### Computed formation energy and net spin moment per atom for crystals of space group Cm

For 11 crystals of space group Cm, the formation energy and net spin moment per atom were calculated with PBE, using Quantum ESPRESSO, and are collected in the table. The mean atomic mass is derived from the chemical formula rather than from the calculations.

| crystal | formation energy (eV/atom) | mean atomic mass (u) | net moment per atom (μB) |
|---|---|---|---|
| MnHgS2 | -0.37 | 80 | 0.00 |
| MnFePd | 0.08 | 72 | 0.00 |
| MnFePt | -0.02 | 102 | 0.00 |
| NaLiVO2 | -1.69 | 23 | 0.00 |
| MnFeNi | 0.05 | 56 | 0.00 |
| NiH4BrClO2 | -0.83 | 23 | 0.22 |
| Zr2FeSe2S2 | -1.21 | 66 | 0.29 |
| Ni5Cu | 0.04 | 60 | 0.50 |
| MnFe4Pd11 | -0.12 | 91 | 1.25 |
| FeCo2Pt | -0.05 | 92 | 1.65 |
| Mn2TeS | -0.26 | 67 | 2.48 |

Across the table, the mean atomic mass shows no clear dependence on the net spin moment per atom.